# Table of mean nearest-neighbour distance and ionisation energy for films with (010) faces

Below are 21 films with (010) faces with their mean nearest-neighbour distance and ionisation energy. Every value comes from an LDA calculation in VASP 6.6.1.

```
crystal           crystal structure                     film  mean nearest-neighbour distance (Å)  ionisation energy (eV)
TiO2(010)                      Pbcn                    5.4 Å                                 1.82                   7.719
TiZnMoO6(010)                    Cm                    3.7 Å                                 1.79                   7.604
Si2N2O(010)                  Cmc2_1                   11.0 Å                                 1.65                   6.809
Na2SO4(010)                    Fddd                    4.8 Å                                 1.71                   6.707
SiGeSnN4(010)                P2_1/m                    6.2 Å                                 1.75                   6.162
Si2GeN4(010)                 P2_1/m                    7.4 Å                                 1.70                   6.054
Nb2O5(010)                     Pmmn                   12.8 Å                                 1.87                   6.023
Li3Zn2SbO6(010)                C2/m                   13.4 Å                                 2.00                   5.912
Ta2O5(010)                     Cmmm                   13.0 Å                                 1.92                   5.908
MgZn2SeS2(010)                    –  12 Å, Se at the surface                                 2.31                   5.805
ZnCdHgS3(010)                  Imm2                    5.9 Å                                 2.38                   5.805
Al2Ga2InAs5(010)               Imm2                    4.0 Å                                 2.40                   5.434
Al3Sb2As(010)                  Imm2                   12.7 Å                                 2.52                   5.088
Os2P2NCl(010)                    Pc                    5.6 Å                                 2.01                   5.007
ZnCdSb3I(010)                    Cc                   10.0 Å                                 2.70                   4.899
Ge2Sb2Se5(010)                   Cm                    8.4 Å                                 2.60                   4.790
MgZn2TeS2(010)                    –  12 Å, Te at the surface                                 2.34                   4.708
CdSb(010)                      Pbca                    8.2 Å                                 2.76                   4.678
K2PtS2(010)                    Immm                   10.3 Å                                 2.63                   4.258
LuScAlN3(010)                  Imm2                    6.8 Å                                 2.13                   3.856
SrLiSb(010)                    Pnma                    9.5 Å                                 2.85                   3.268
```

The ionisation energy ranges from 3.268 eV for SrLiSb(010) to 7.719 eV for TiO2(010). Crystals with a larger mean nearest-neighbour distance mostly have a lower ionisation energy. Al3Sb2As(010) and LuScAlN3(010) go against the tendency. With 2.52 Å against 2.13 Å, the mean nearest-neighbour distance of Al3Sb2As(010) is larger, while its ionisation energy, 5.088 eV, is higher than that of LuScAlN3(010), 3.856 eV.